The maximum gap near the Fermi level and defect formation energy of point defects in crystals that contain sulfur

Below are 14 point defects in crystals that contain sulfur with their maximum gap near the Fermi level and defect formation energy, each calculated with PBEsol using VASP.

```
crystal,crystal structure,defect,max. gap near the Fermi level (eV),defect formation energy (eV)
Mg3ZnS3O,Amm2,"Mg-on-Zn antisite, cell of 32 atoms",2.201,-1.0
ZnCd6S7,R3,"S vacancy (site 3 of 3), cell of 27 atoms",1.758,2.7
MgZn4SeS4,R3m,"S vacancy (site 4 of 4), cell of 29 atoms",1.463,3.8
CdZnS2,P3m1,"O interstitial, cell of 37 atoms",1.376,-0.3
WMo2S6,–,"S vacancy, sheet, cell of 35 atoms",1.194,3.0
ZnCd3S4,P-43m,"Cd interstitial, cell of 33 atoms",0.919,2.5
Sb4Te3S3,–,"Sb vacancy (next to 5 S and 1 Te), sheet, cell of 19 atoms",0.793,1.9
Mn2SeS,R-3m,"Se vacancy, cell of 27 atoms",0.511,2.7
Cd4TeSeS2,R3m,"Te vacancy, cell of 31 atoms",0.463,1.8
PdPtS4,–,"Pd vacancy, sheet, cell of 35 atoms",0.450,2.8
TiSn3S8,R-3m,"Ti interstitial, cell of 25 atoms",0.373,-2.5
SnPb4Te3S2,R-3m,"S-on-Pb antisite (next to 6 Te), cell of 30 atoms",0.273,2.0
LiSbS3,R3c,"S vacancy, cell of 29 atoms",0.257,0.0
Cd4TeSe2S,Pm,"Cd interstitial, −1% biaxial strain in the (001) plane, cell of 33 atoms",0.245,1.6
```

Sorting the crystals by defect formation energy does not put them in any recognizable order of maximum gap near the Fermi level.

These are neutral defects, and the energies assume that atoms are exchanged with the pure elements.